# Minimum direct gap and effective hole mass in a set of crystals of space group Cm

The table below lists the minimum direct gap and effective hole mass of 15 crystals of space group Cm, as calculated with rSCAN in VASP 6.6.1. Before the calculations, the structures were relaxed with r2SCAN. The mean atomic mass is obtained from the formula, not from the computational results.

\begin{tabular}{lrrr}
\hline
crystal & mean atomic mass (u) & minimum direct gap (eV) & hole mass (mₑ) \\
\hline
AlGa3B2N6 & 28.5 & 3.23 & 0.7 \\
Al5GaP4N2 & 29.7 & 0.65 & 0.6 \\
YSc4AlN6 & 31.6 & 0.82 & 0.4 \\
YSc4GaN6 & 35.2 & 0.90 & 0.4 \\
Al2Ga3InN6 & 38.5 & 2.27 & 0.7 \\
Y3Sc2AlN6 & 39.0 & 0.94 & 0.5 \\
Al5GaAs2P4 & 39.9 & 1.91 & 0.4 \\
YScAlInN4 & 41.5 & 2.17 & 0.7 \\
Ba2SrTi3O9 & 43.3 & 2.78 & 1.2 \\
Ta2Nb4O15 & 46.4 & 3.15 & 2.1 \\
Al5GaSb2P4 & 47.7 & 0.97 & 0.3 \\
Zn6Se5S & 68.3 & 1.89 & 0.3 \\
AlGaIn4As6 & 83.8 & 0.42 & 0.1 \\
BeCd4Te3Se2 & 99.9 & 1.05 & 0.3 \\
ScGe2SbTe5 & 105.6 & 0.46 & 0.2 \\
\hline
\end{tabular}

At the upper end of the range of minimum direct gaps stands AlGa3B2N6 with 3.23 eV, and at the lower end AlGaIn4As6 with 0.42 eV. As a rule, those crystals whose effective hole mass is larger also have a minimum direct gap that is larger. An exception is Al5GaP4N2 compared with Zn6Se5S. Its effective hole mass is larger: 0.6 mₑ versus 0.3 mₑ. Its minimum direct gap is smaller: 0.65 eV versus 1.89 eV.